The table below collects the net spin moments per atom for 8 crystals that contain manganese, computed with LDA in GPAW. Just so it's clear where the structures come from, they had been relaxed with r2SCAN beforehand, not with the method used for these values. Mean atomic mass is different: there is no calculation behind it, just the chemical formula.

| crystal | structure | mean atomic mass (u) | net moment per atom (μB) |
|---|---|---|---|
| MnGeO3 | R-3 | 35 | 0.00 |
| Li7Mn4IrO12 | C2 | 27 | 0.58 |
| Mn3AlC | Pm-3m | 41 | 0.93 |
| MgMn6Sn6 | P6/mmm | 82 | 1.13 |
| MnAlSbS | R3m | 59 | 1.24 |
| MnBeSe2 | P-4m2 | 55 | 1.25 |
| Mn5FeGe2 | Amm2 | 59 | 1.68 |
| MnSe | zinc blende | 67 | 2.44 |

As a rough rule in this table, a higher mean atomic mass goes along with a larger net spin moment per atom, with some exceptions. Take MgMn6Sn6 and Mn5FeGe2, though. The mean atomic mass of MgMn6Sn6 is higher, 82 u to 59 u, but its net spin moment per atom, at 1.13 μB, is smaller than the 1.68 μB of Mn5FeGe2. Nothing in the table has a net spin moment per atom above that of MnSe, 2.44 μB, or below that of MnGeO3, 0.00 μB.